Computed distance to the site's neighbours and change in volume per atom for point defects in crystals that contain gallium

For 11 point defects in crystals that contain gallium, we calculated the distance to the site's neighbours and change in volume per atom. The calculations used PET-OMat-S and were carried out in UPET.

```
crystal      crystal structure                      defect  mean distance to neighbours (Å)  change in volume (%)
GaFe3                    Fm-3m                    12.5% Sn                             2.58                 1.879
GaIn5P6                   P3m1                      20% Sn                             2.57                 1.527
ZnGa2S4                    I-4  Al-doped, cell of 35 atoms                             2.30                -0.585
AlGa3P4                  P-4m2  Si-doped, cell of 32 atoms                             2.38                 0.759
Ga3Pt2                   P-3m1                    5.56% Sn                             2.95                 1.509
Mg2GaCuSe4               I-42m  Cl-doped, cell of 40 atoms                             2.80                 0.924
Ga3AsPN                     Cm                       25% S                             2.46                -0.541
Al2Ga2As3P               P-4m2   N-doped, cell of 32 atoms                             2.03                -4.118
Ga2SbAs                  P-4m2  Ge-doped, cell of 32 atoms                             2.48                -0.105
AlGaInAs3                 P3m1                      25% Si                             2.46                -0.043
Al3Ga3As2P4               Pmm2  Sb-doped, cell of 24 atoms                             2.60                 2.154
```

The distance to the site's neighbours spans a range from 2.03 Å for N-doped Al2Ga2As3P to 2.95 Å for Ga3Pt2 with 5.56% Sn. As a rule, the distance to the site's neighbours is larger where the change in volume per atom is larger. The tendency does not hold for GaFe3 with 12.5% Sn and Ga3Pt2 with 5.56% Sn. Of the two, GaFe3 with 12.5% Sn has the larger change in volume per atom, at 1.879 % compared with 1.509 %. But its distance to the site's neighbours of 2.58 Å is smaller than the 2.95 Å of Ga3Pt2 with 5.56% Sn.